### Calculated defect formation energy and gap between filled and empty levels for point defects in crystals that contain sulfur

Listed below are the defect formation energy and gap between filled and empty levels of 19 point defects in crystals that contain sulfur, as calculated with r2SCAN+D3(BJ) in GPAW.

```
crystal     crystal structure                                                       defect  defect formation energy (eV)  gap between filled and empty levels (eV)
HfSnS4                   P3m1                                 Hf vacancy, cell of 23 atoms                         7.548                                     1.509
W3MoS8                   Pmm2                    W vacancy (site 2 of 3), cell of 23 atoms                         6.642                                     0.000
WMoS4                   P-6m2                           S-on-Mo antisite, cell of 24 atoms                         6.346                                     0.094
ZrHf2Se2S4               C2/m                          Se-on-Hf antisite, cell of 27 atoms                         6.049                                     1.266
W2Mo2SeS7                P3m1           W vacancy (next to 3 S and 3 Se), cell of 35 atoms                         5.591                                     0.000
W2Se3S                  P-6m2             Se-on-W antisite (site 1 of 3), cell of 36 atoms                         5.322                                     0.000
WMoSe3S                  P3m1                            S-on-W antisite, cell of 24 atoms                         4.973                                     0.060
Mo2TeSeS2                P3m1   Se-on-Mo antisite (next to 3 S and 3 Te), cell of 24 atoms                         4.907                                     0.000
PtSnS4                  P-3m1                                 Sn vacancy, cell of 23 atoms                         3.756                                     1.230
Ga3InS4                  P3m1                                 In vacancy, cell of 31 atoms                         3.732                                     0.000
Ga2SeS                    R3m  Se-on-Ga antisite (next to 1 Ga and 3 Se), cell of 28 atoms                         3.289                                     0.371
Ga8Se5S3                 P3m1                            Ga interstitial, cell of 49 atoms                         2.119                                     0.000
TiSnSeS3                 P3m1                          Se-on-Sn antisite, cell of 24 atoms                         2.051                                     0.503
ZrSnSe2S2                P3m1           Sn-on-Se antisite (next to 3 Sn), cell of 24 atoms                         2.037                                     0.000
GeSnSe3S                 P3m1                                  S vacancy, cell of 23 atoms                         2.030                                     0.024
Mo4Se5S3                   Cm             Se-on-S antisite (site 1 of 3), cell of 24 atoms                         0.474                                     0.928
Mo4Se3S5                   Cm             Se-on-S antisite (site 4 of 5), cell of 24 atoms                         0.451                                     0.927
Mo2TeSe2S                P3m1                             F interstitial, cell of 25 atoms                        −0.314                                     0.000
ZrTi2S6                 P-3m1                          Zr-on-Ti antisite, cell of 36 atoms                        −0.871                                     0.403
```

Looking at the defect formation energy column, the values range from −0.871 eV for the Zr-on-Ti antisite in ZrTi2S6 up to 7.548 eV for the Hf vacancy in HfSnS4. If you sort the crystals by defect formation energy, the gap between filled and empty levels does not rise or fall in any clear pattern. The 5 crystals that contain tungsten have a mean defect formation energy of 5.775 eV, while the others average 2.661 eV. A similar defect formation energy does not guarantee a similar gap between filled and empty levels. The Sn vacancy in PtSnS4 and the In vacancy in Ga3InS4 have 3.756 eV and 3.732 eV, but 1.230 eV and 0.000 eV. These are neutral defects. Their energies are calculated for atoms exchanged with the pure elements.